UPET calculations with PET-OMat-S+D3(BJ) provided the mean nearest-neighbour distance, density and maximum zone-centre phonon frequency without LO shift of the 10 crystals that contain zirconium in the table. The column of mean atomic mass depends only on the formula of each crystal, not on the calculations.

| crystal | mean atomic mass (u) | mean nearest-neighbour distance (Å) | density (g/cm³) | max. phonon at Γ, no LO shift (cm⁻¹) |
|---|---|---|---|---|
| Zr2HfSeS5 (P3m1) | 66.7 | 2.5647 | 5.0 | 345.91 |
| ZrHfSe4 (C2/m) | 97.6 | 2.6714 | 6.7 | 244.90 |
| ZrSn3Se8 (P-3m1) | 89.9 | 2.7156 | 5.8 | 244.29 |
| ZrSnSe2S2 (Pm) | 72.0 | 2.5985 | 5.0 | 313.45 |
| ZrSeS (C2/m) | 67.4 | 2.5940 | 4.8 | 314.46 |
| ZrTi3N4Cl4 (Cmm2) | 36.1 | 2.1645 | 3.5 | 800.54 |
| ZrHfCl8 (P2) | 55.3 | 2.3851 | 3.3 | 392.42 |
| ZrPtS4 (P3m1) | 69.1 | 2.4721 | 5.7 | 348.86 |
| Zr2BrN2Cl (R3m) | 54.3 | 2.3614 | 5.1 | 611.24 |
| ZrSiS (P4/nmm) | 50.5 | 2.5881 | 5.1 | 352.15 |

A higher maximum zone-centre phonon frequency without LO shift tends to accompany a smaller mean nearest-neighbour distance, though not in every case. Contrary to this tendency, the mean nearest-neighbour distance of ZrSiS (2.5881 Å) is larger than that of Zr2HfSeS5 (2.5647 Å), even though the maximum zone-centre phonon frequency without LO shift of ZrSiS (352.15 cm⁻¹) is higher than that of Zr2HfSeS5 (345.91 cm⁻¹). The mean maximum zone-centre phonon frequency without LO shift is 601.40 cm⁻¹ for the 3 crystals that contain chlorine and 309.15 cm⁻¹ for the rest.